## Oxygen interstitials in crystals that contain selenium: maximum shift of a host atom and maximum gap near the Fermi level

The table lists the maximum shift of a host atom and maximum gap near the Fermi level of 6 oxygen interstitials in crystals that contain selenium, calculated with PBE in the unnamed code.

\begin{tabular}{lrrrr}
\hline
crystal & crystal structure & defect & max. shift of a host atom (Å) & max. gap near the Fermi level (eV) \\
\hline
Cd5SeS4 & R3m & O interstitial, cell of 31 atoms & 0.63 & 0.5 \\
ZnIn2Se4 & I-4 & O interstitial, −1\% biaxial strain in the (001) plane, cell of 36 atoms & 0.51 & 0.9 \\
Ti3Se2O4 & C2 & O interstitial, cell of 28 atoms & 4.24 & 1.1 \\
TeSe & C2 & O interstitial, cell of 37 atoms & 0.34 & 0.4 \\
Zn4Te2SeS & Cm & O interstitial, cell of 33 atoms & 0.79 & 1.0 \\
Be4Se3S & P-43m & O interstitial, cell of 65 atoms & 0.67 & 2.3 \\
\hline
\end{tabular}

In most cases, the crystal with the larger maximum gap near the Fermi level also has the larger maximum shift of a host atom. This does not hold for the O interstitial in ZnIn2Se4 and the O interstitial in Cd5SeS4. The maximum gap near the Fermi level of the O interstitial in ZnIn2Se4, 0.9 eV, exceeds the 0.5 eV of the O interstitial in Cd5SeS4, but the maximum shift of a host atom of the O interstitial in ZnIn2Se4 is smaller: 0.51 Å against 0.63 Å. The largest maximum gap near the Fermi level belongs to the O interstitial in Be4Se3S, at 2.3 eV. The smallest belongs to the O interstitial in TeSe, at 0.4 eV.